### Crystals of space group Fm-3m that contain silicon: band gap and volume per atom

The band gap and volume per atom shown here for 9 crystals of space group Fm-3m that contain silicon are calculated values. VASP 6.6.1 was used, with r2SCAN as the method.

| crystal | band gap (eV) | volume per atom (Å³) |
|---|---|---|
| Ca2TiSiO6 | 2.9 | 10.2 |
| Mn3Si | 0.0 | 10.8 |
| FeSi3 | 0.0 | 11.9 |
| K2SiF6 | 8.6 | 14.3 |
| Rb2SiF6 | 8.3 | 16.4 |
| Au3Si | 0.0 | 17.3 |
| Si3Sn | 0.0 | 17.9 |
| Cs2SiF6 | 8.1 | 19.4 |
| Ca6SiGeO2 | 0.2 | 20.9 |

Between band gap and volume per atom, no clear connection can be made out for these crystals. A mean band gap of 8.3 eV is found for the 3 crystals that contain fluorine, compared with 0.5 eV for the rest.